**Calculated density of states near the Fermi level and mean nearest-neighbour distance of crystals that contain thorium**

The following table holds calculated values of the density of states near the Fermi level and mean nearest-neighbour distance for 17 crystals that contain thorium. The calculations were done with r2SCAN+SOC in the unnamed code.

| crystal | structure | DOS within 0.2 eV of the Fermi level (states/eV per atom) | mean nearest-neighbour distance (Å) |
|---|---|---|---|
| ThSi | CsCl type | 1.263 | 3.1486 |
| ThAl | Cmcm | 0.960 | 2.9090 |
| Th2Al | I4/mcm | 0.906 | 3.1144 |
| Th3Pb2 | P4/mbm | 0.896 | 3.2457 |
| ThGa | Cmcm | 0.856 | 2.8743 |
| ThTe | rock salt | 0.819 | 3.1609 |
| Th2Si | I4/mcm | 0.662 | 3.0900 |
| Th2Ge | I4/mcm | 0.642 | 3.1247 |
| ThS | rock salt | 0.614 | 2.8615 |
| ThPt3 | Cu3Au type | 0.606 | 2.9778 |
| ThIr | Cmcm | 0.574 | 2.9094 |
| ThN | rock salt | 0.462 | 2.5845 |
| ThSbSe | P4/nmm | 0.429 | 3.0351 |
| ThPt2Ge2 | P4/nmm | 0.363 | 2.6440 |
| ThRh2 | P6_3/mmc | 0.249 | 2.7970 |
| ThB6 | Pm-3m | 0.207 | 1.8225 |
| Th2SbN2 | I4/mmm | 0.198 | 2.6003 |

- Of all crystals listed, ThSi has the highest density of states near the Fermi level, at 1.263 states/eV per atom, and Th2SbN2 the lowest, at 0.198 states/eV per atom.
- Where the density of states near the Fermi level is higher, the mean nearest-neighbour distance is mostly larger too.
- An exception is seen with ThAl and Th2Ge: ThAl has the higher density of states near the Fermi level (0.960 states/eV per atom against 0.642 states/eV per atom), yet its mean nearest-neighbour distance (2.9090 Å) is smaller than that of Th2Ge (3.1247 Å).
- A further exception is found for ThGa and ThSbSe: ThGa has the higher density of states near the Fermi level (0.856 states/eV per atom against 0.429 states/eV per atom), yet its mean nearest-neighbour distance is smaller than that of ThSbSe (2.8743 Å against 3.0351 Å).